Listed are 8 crystals that contain fluorine with their band gap and effective electron mass, as calculated with revPBE in FLEUR. The crystal structures were relaxed beforehand with PBEsol.

```
crystal,band gap (eV),electron mass (mₑ)
LaTeF (P4/nmm),0.57,0.426
CsTlF2 (P4/mmm),3.18,0.447
CsAgF2 (P4/mmm),1.64,0.452
CsRbF2 (P4/mmm),5.61,0.453
CsKF2 (P4/mmm),5.47,0.491
CsNaF2 (P4/mmm),4.31,0.538
Li3Cl2F (I4/mmm),6.45,0.570
LiF (rock salt),9.42,0.892
```

Of the crystals listed, LiF has the largest effective electron mass (0.892 mₑ) and LaTeF the smallest effective electron mass (0.426 mₑ). The effective electron mass and the band gap largely follow each other: a larger effective electron mass usually comes with a larger band gap. Against this tendency, CsNaF2 has a larger effective electron mass than CsRbF2 (0.538 mₑ against 0.453 mₑ) and still a smaller band gap (4.31 eV against 5.61 eV). The mean effective electron mass is 0.476 mₑ for the 5 crystals that contain caesium and 0.629 mₑ for the remainder.